**Calculated values of band gaps for crystals that contain calcium**

Calculations with PBE0 in VASP yield the band gaps for 12 crystals that contain calcium. These values make up the table. Before these calculations, the structures were relaxed with PBE. The mean atomic mass in the table comes from the chemical formula, not from the calculations.

```
crystal           structure  band gap (eV)  mean atomic mass (u)
Ca6SnPbO2             Fm-3m            1.0                    60
CaMg7Si4              P-43m            1.5                    27
Ca2Si          antifluorite            1.7                    36
SrCaSn2O6            P4/mmm            3.5                    46
Ca2TaAlO6            P4/mmm            3.7                    38
SrCaTi2O6            P4/mmm            4.0                    32
CaS               rock salt            4.2                    36
SrCaTi2O6              Cmcm            4.2                    32
BaCaTi4Pb2O12          Amm2            4.6                    49
Ca3Ti2SnO9             Amm2            4.8                    32
Ca2ZrHfO6            P4/mmm            5.8                    45
SrCa2F6              I4/mmm            9.7                    31
```

The mean atomic mass does not follow the band gap in any evident way.